Set: 11 crystals of space group Cmmm. Quantities: transverse speed of sound, shear modulus, minimum optical phonon frequency and Poisson's ratio. Source: SevenNet-0 calculations in SevenNet 0.13.0.

| crystal | transverse speed of sound (km/s) | shear modulus (GPa) | min. optical phonon at Γ (cm⁻¹) | Poisson's ratio |
|---|---|---|---|---|
| TiGe2SnO8 | 4.238 | 102.5 | 130.1 | 0.2715 |
| MnCo2Pd5 | 1.888 | 36.5 | -47.7 | 0.3642 |
| TiGeO4 | 4.625 | 106.5 | 113.2 | 0.2644 |
| Sr3TiRu2O9 | 3.296 | 63.3 | -55.4 | 0.3240 |
| GeSnO4 | 3.924 | 97.6 | 133.5 | 0.2870 |
| YNbO4 | 3.378 | 56.1 | -119.0 | 0.3394 |
| V5Au | 1.876 | 30.8 | 66.1 | 0.4227 |
| HfGe2SnO8 | 3.840 | 104.2 | 97.7 | 0.2774 |
| TiSiO4 | 5.728 | 136.3 | 163.4 | 0.2609 |
| ZrGe2SnO8 | 4.095 | 99.0 | 104.8 | 0.2831 |
| NbWSi4 | 2.872 | 61.5 | 91.2 | 0.3646 |

In most cases, where the shear modulus is higher, the Poisson's ratio is lower. HfGe2SnO8 goes against this. Its shear modulus is higher than that of TiGe2SnO8 (104.2 GPa against 102.5 GPa). Yet its Poisson's ratio is higher (0.2774 against 0.2715). The 8 crystals that contain oxygen have a mean shear modulus of 95.7 GPa. The rest average 42.9 GPa. Top of the range in shear modulus: TiSiO4, 136.3 GPa. Bottom: V5Au, 30.8 GPa. Only one element is swapped, moving down its group. The shear modulus shows no steady trend: TiGe2SnO8 102.5 GPa, ZrGe2SnO8 99.0 GPa, HfGe2SnO8 104.2 GPa.

In this table, imaginary frequencies are written as negative numbers. A structure with an imaginary frequency is not stable in this form.